## Calculated change in volume per atom, density of states near the Fermi level and distance to the site's neighbours of point defects in crystals that contain carbon

For 8 point defects in crystals that contain carbon, we collect here the change in volume per atom, density of states near the Fermi level and distance to the site's neighbours as calculated with r2SCAN using the unnamed plane-wave code.

```json
[
  {"crystal": "YC2", "crystal structure": "I4/mmm", "defect": "Si-doped, cell of 24 atoms", "change in volume (%)": 2.54, "DOS within 0.4 eV of the Fermi level (states/eV per atom)": 0.26, "mean distance to neighbours (Å)": 1.73},
  {"crystal": "NbSi5C6", "crystal structure": "P3m1", "defect": "B-doped, cell of 48 atoms", "change in volume (%)": 0.95, "DOS within 0.4 eV of the Fermi level (states/eV per atom)": 0.20, "mean distance to neighbours (Å)": 1.93},
  {"crystal": "B13C2", "crystal structure": "R-3m", "defect": "Ga-doped, cell of 60 atoms", "change in volume (%)": 2.21, "DOS within 0.4 eV of the Fermi level (states/eV per atom)": 0.17, "mean distance to neighbours (Å)": 2.07},
  {"crystal": "Nb2InC", "crystal structure": "P6_3/mmc", "defect": "Ti-doped, cell of 32 atoms", "change in volume (%)": -0.39, "DOS within 0.4 eV of the Fermi level (states/eV per atom)": 0.42, "mean distance to neighbours (Å)": 2.14},
  {"crystal": "Zr6CN3", "crystal structure": "R3", "defect": "O-doped, cell of 40 atoms", "change in volume (%)": -0.05, "DOS within 0.4 eV of the Fermi level (states/eV per atom)": 0.49, "mean distance to neighbours (Å)": 2.32},
  {"crystal": "Hf4TiC5", "crystal structure": "R-3m", "defect": "20% B", "change in volume (%)": 2.30, "DOS within 0.4 eV of the Fermi level (states/eV per atom)": 0.17, "mean distance to neighbours (Å)": 2.36},
  {"crystal": "Nb2AlMo2C3", "crystal structure": "P6_3/mmc", "defect": "4.17% P", "change in volume (%)": 1.21, "DOS within 0.4 eV of the Fermi level (states/eV per atom)": 0.46, "mean distance to neighbours (Å)": 2.36},
  {"crystal": "In2CO", "crystal structure": "R3m", "defect": "P-doped, cell of 28 atoms", "change in volume (%)": 3.14, "DOS within 0.4 eV of the Fermi level (states/eV per atom)": 0.15, "mean distance to neighbours (Å)": 2.50}
]
```

Looking down the table, the crystals with a larger change in volume per atom mostly show a lower density of states near the Fermi level. Si-doped YC2 does not fit this tendency: its change in volume per atom is larger than that of Ga-doped B13C2 (2.54 % against 2.21 %), yet its density of states near the Fermi level is higher (0.26 states/eV per atom against 0.17 states/eV per atom). Of all entries, O-doped Zr6CN3 shows the highest density of states near the Fermi level, 0.49 states/eV per atom, and P-doped In2CO the lowest, 0.15 states/eV per atom.